We start from a table of 8 crystals of space group P4_2/mnm. The columns give the bulk modulus and longitudinal speed of sound, which were obtained from r2SCAN calculations run in the unnamed code.

```
crystal  bulk modulus (GPa)  longitudinal speed of sound (km/s)
SnO2                 207.27                               7.000
Ga2MoO6              220.16                               7.779
SiO2                 310.39                              11.978
Al2MoO6              233.83                               9.366
TiO2                 234.97                               9.637
GeO2                 251.48                               8.500
ZnO                  137.78                               5.791
In2MoO6              189.78                               6.763
```

There is a clear tendency here: where the bulk modulus is higher, the longitudinal speed of sound is usually higher too. Compare GeO2 and Al2MoO6. GeO2 has the higher bulk modulus, 251.48 GPa against 233.83 GPa. But its longitudinal speed of sound, 8.500 km/s, is lower than the 9.366 km/s of Al2MoO6. Going down the group in the series SiO2 11.978 km/s, GeO2 8.500 km/s, SnO2 7.000 km/s, the longitudinal speed of sound drops steadily from one crystal to the next.